We used MACE with MACE-MPA-0 to calculate the elastic constant C44, volume per atom and elastic constant C13 of 15 crystals that contain lutetium, and the table summarizes what came out. The mean atomic mass needs no calculation, as it follows from the formula alone.

```
crystal             mean atomic mass (u)  C44 (GPa)  volume per atom (Å³)  C13 (GPa)
LuAl3O6 (R3)                       35.19       98.5                 9.752       97.5
LuScTi2O6 (P-3m1)                  41.17       67.0                12.071      120.0
LuGa3O6 (R3)                       48.01       64.8                10.839      105.7
LuGa2InO6 (P-3m1)                  52.52      100.5                12.046      128.0
LuScO3 (P3m1)                      53.58       85.8                11.996      107.9
LuYO3 (R3c)                        62.37       73.5                14.212       89.3
LuY2N3 (P-3m1)                     65.80      120.8                14.380       74.0
Lu3GaO6 (R3)                       69.06       70.2                12.654       99.4
LuHf2TaO8 (I-4)                    70.07       21.9                11.514       86.0
RbLuSO (R3m)                       77.12       28.6                20.991       29.5
LuCo2SiGe (I4mm)                   78.71       79.8                14.856      113.4
LuBi2ClO4 (P4/mmm)                 86.55       14.2                16.864       31.4
CaLu2ZrCu4 (R-3m)                  91.93       32.0                19.762       42.0
Lu2SeO2 (P-3m1)                    92.18       70.8                16.211       66.3
Lu2Se2S (P-6m2)                   107.99       11.4                28.492        6.1
```

Of all the crystals listed, LuGa2InO6 has the highest elastic constant C13 (128.0 GPa) and Lu2Se2S the lowest (6.1 GPa). As a rule, though not in every case, the crystals with a higher elastic constant C13 are those with a lower mean atomic mass. A counterexample is LuCo2SiGe, whose elastic constant C13 (113.4 GPa) is higher than that of LuYO3 (89.3 GPa) but whose mean atomic mass (78.71 u) is higher than the value for LuYO3 (62.37 u). LuAl3O6 and Lu3GaO6 have nearly the same elastic constant C13 (97.5 GPa and 99.4 GPa), yet their mean atomic mass differs clearly, 35.19 u against 69.06 u. Some of these crystals exist only on paper, and calculations like these do not show which of them can be made.